### Mean nearest-neighbour distance and surface energy of films that contain tin

We calculated the mean nearest-neighbour distance and surface energy of 8 films that contain tin with r2SCAN+SOC, using the unnamed code. The results are collected in the table.

```json
[
  {"crystal": "Cu3Sn(001)", "crystal structure": "Pmmn", "film": "9.6 Å", "mean nearest-neighbour distance (Å)": 2.571, "surface energy (J/m²)": 0.871},
  {"crystal": "Cu2SnTe3(010)", "crystal structure": "Imm2", "film": "12.9 Å", "mean nearest-neighbour distance (Å)": 2.575, "surface energy (J/m²)": 0.299},
  {"crystal": "CuAuSn(100)", "crystal structure": "I4/mmm", "film": "8.2 Å", "mean nearest-neighbour distance (Å)": 2.636, "surface energy (J/m²)": 0.888},
  {"crystal": "RuSn2(100)", "crystal structure": "I4/mcm", "film": "9.5 Å", "mean nearest-neighbour distance (Å)": 2.670, "surface energy (J/m²)": 1.143},
  {"crystal": "Mg2PtSn(11-20)", "crystal structure": "P6_3/mmc", "film": "11.5 Å", "mean nearest-neighbour distance (Å)": 2.684, "surface energy (J/m²)": 0.891},
  {"crystal": "Ti3Sn(10-11)", "crystal structure": "P6_3/mmc", "film": "10.3 Å", "mean nearest-neighbour distance (Å)": 2.763, "surface energy (J/m²)": 1.985},
  {"crystal": "CaRu4Sn6(001)", "crystal structure": "I-42m", "film": "4.9 Å", "mean nearest-neighbour distance (Å)": 2.774, "surface energy (J/m²)": 1.423},
  {"crystal": "TaSn2(101)", "crystal structure": "I4/mcm", "film": "8.6 Å", "mean nearest-neighbour distance (Å)": 2.784, "surface energy (J/m²)": 1.066}
]
```

There was a general trend in the table for the surface energy to be higher when the mean nearest-neighbour distance was larger. An exception to this was found in TaSn2(101) compared with Ti3Sn(10-11): 2.784 Å against 2.763 Å for the mean nearest-neighbour distance, which is larger for TaSn2(101), but 1.066 J/m² against 1.985 J/m² for the surface energy, which is lower for TaSn2(101). The largest mean nearest-neighbour distance in the table was found for TaSn2(101), at 2.784 Å. The smallest mean nearest-neighbour distance was that of Cu3Sn(001), at 2.571 Å.